# Table: density of states near the Fermi level, distance to the site's neighbours and substitution energy for point defects in crystals that contain titanium

The density of states near the Fermi level, distance to the site's neighbours and substitution energy of 12 point defects in crystals that contain titanium follow, all computed in the unnamed plane-wave code with HSE06.

```
crystal    crystal structure                      defect  DOS within 0.4 eV of the Fermi level (states/eV per atom)  mean distance to neighbours (Å)  substitution energy (eV)
Ti2Sn               P6_3/mmc  Nb-doped, cell of 36 atoms                                                        0.5                           3.0171                      0.14
Ti3AlC                 Pm-3m  Pb-doped, cell of 40 atoms                                                        0.5                           2.9979                      0.88
Ti5Al2C3                R-3m  Zn-doped, cell of 40 atoms                                                        0.3                           2.9692                      0.76
Ti2GaC              P6_3/mmc  Sn-doped, cell of 32 atoms                                                        0.2                           2.9689                     -0.10
Ti5Sn3              P6_3/mcm  Pb-doped, cell of 32 atoms                                                        0.5                           2.9381                      0.84
Ti                       hcp  Pd-doped, cell of 36 atoms                                                        0.7                           2.8901                     -0.74
Ti10Ga6C               P-31m  Zn-doped, cell of 51 atoms                                                        0.6                           2.8340                      1.18
TiPt3             Cu3Au type  Ir-doped, cell of 32 atoms                                                        0.3                           2.7424                      0.08
Ti5Se4                  I4/m  Hf-doped, cell of 27 atoms                                                        0.5                           2.7222                      0.32
TiSi                    Pnma  Cd-doped, cell of 32 atoms                                                        0.3                           2.6831                      2.95
Ti6SiGe2               P-62m  Sb-doped, cell of 54 atoms                                                        0.4                           2.6736                      1.41
Ti4Co7Ge6              Im-3m  Al-doped, cell of 34 atoms                                                        0.5                           2.3940                     -0.23
```

Sorted by distance to the site's neighbours, the crystals show no clear pattern in substitution energy. Of all entries, Al-doped Ti4Co7Ge6 shows the smallest distance to the site's neighbours, 2.3940 Å, and Nb-doped Ti2Sn the largest distance to the site's neighbours, 3.0171 Å. The mean distance to the site's neighbours is 2.9425 Å for the 4 crystals that contain carbon and 2.7576 Å for all others. Compare Cd-doped TiSi and Sb-doped Ti6SiGe2. Their distances to the site's neighbours nearly match at 2.6831 Å and 2.6736 Å, while their substitution energies stand clearly apart at 2.95 eV and 1.41 eV.

Each defect is neutral. Atoms removed or added are exchanged with the pure elements.